**Maximum atomic spin moment and maximum gap near the Fermi level for a set of point defects in crystals that contain magnesium**

The table lists the maximum atomic spin moment and maximum gap near the Fermi level of 9 point defects in crystals that contain magnesium, calculated with LAK in VASP 6.6.1. The geometries come from an earlier relaxation with r2SCAN.

```
crystal  crystal structure                                      defect  max. spin moment of an atom (μB)  max. gap near the Fermi level (eV)
Mg3WN4              Pmn2_1                  Ta-doped, cell of 32 atoms                             0.170                                4.10
MgTiO3                 R3c                  Ta-doped, cell of 40 atoms                             0.189                                3.95
MgS               wurtzite            H interstitial, cell of 37 atoms                             0.328                                2.39
MgO              rock salt            H interstitial, cell of 33 atoms                             0.311                                2.09
Mg2ZnO3              P-3m1                  Ag-doped, cell of 24 atoms                             0.468                                1.98
MgZn2O3               Pmm2  Zn vacancy (site 1 of 3), cell of 23 atoms                             0.378                                1.97
MgMnO3                 R-3                  Sn-doped, cell of 40 atoms                             3.415                                1.91
MgO2                  Pa-3                                     12.5% B                             0.303                                1.64
Mg2V2O7                P-1                                    3.57% As                             1.000                                1.05
```

The largest maximum atomic spin moment in the table belongs to Sn-doped MgMnO3, at 3.415 μB, and the smallest maximum atomic spin moment to Ta-doped Mg3WN4, at 0.170 μB. Crystals with a larger maximum atomic spin moment tend to have a smaller maximum gap near the Fermi level. A departure from this pattern appears for Ag-doped Mg2ZnO3 and MgO2 with 12.5% B. The maximum atomic spin moment is larger for Ag-doped Mg2ZnO3 (0.468 μB) than for MgO2 with 12.5% B (0.303 μB), yet the maximum gap near the Fermi level is larger for Ag-doped Mg2ZnO3 (1.98 eV) than for MgO2 with 12.5% B (1.64 eV).